The table below lists the product of resistivity and mean free path and Drude plasma energy of 11 crystals of two elements, as calculated with LDA (VWN) in FLEUR. All calculations start from geometries that had been relaxed with PBE. The column for mean atomic mass follows from the formula of each crystal and does not depend on the calculations.

| crystal | mean atomic mass (u) | resistivity × mean free path (×10⁻¹⁶ Ω m²) | Drude plasma energy (eV) |
|---|---|---|---|
| IrRu (P4/mmm) | 146.6 | 3.990 | 9.7 |
| InSb (CsCl type) | 118.3 | 7.233 | 9.2 |
| MgAu (CsCl type) | 110.6 | 8.862 | 8.7 |
| AlIr (CsCl type) | 109.6 | 22.409 | 4.4 |
| InRh (CsCl type) | 108.9 | 12.097 | 4.8 |
| RhRu (P4/mmm) | 102.0 | 3.810 | 9.3 |
| NbV (CsCl type) | 71.9 | 3.689 | 8.2 |
| MgAg (CsCl type) | 66.1 | 9.284 | 8.4 |
| MgPd (CsCl type) | 65.4 | 8.063 | 7.6 |
| AlRu (CsCl type) | 64.0 | 5.628 | 7.7 |
| MoC (WC type) | 54.0 | 16.460 | 4.2 |

As a rule, those crystals whose Drude plasma energy is higher have a product of resistivity and mean free path that is smaller. An exception is InSb compared with NbV. Its Drude plasma energy is higher: 9.2 eV versus 8.2 eV. Its product of resistivity and mean free path is larger: 7.233 ×10⁻¹⁶ Ω m² versus 3.689 ×10⁻¹⁶ Ω m². A further counterexample is provided by MgAu and AlRu. Although the Drude plasma energy of MgAu is higher (8.7 eV against 7.7 eV), its product of resistivity and mean free path is larger, at 8.862 ×10⁻¹⁶ Ω m² as opposed to 5.628 ×10⁻¹⁶ Ω m² for AlRu.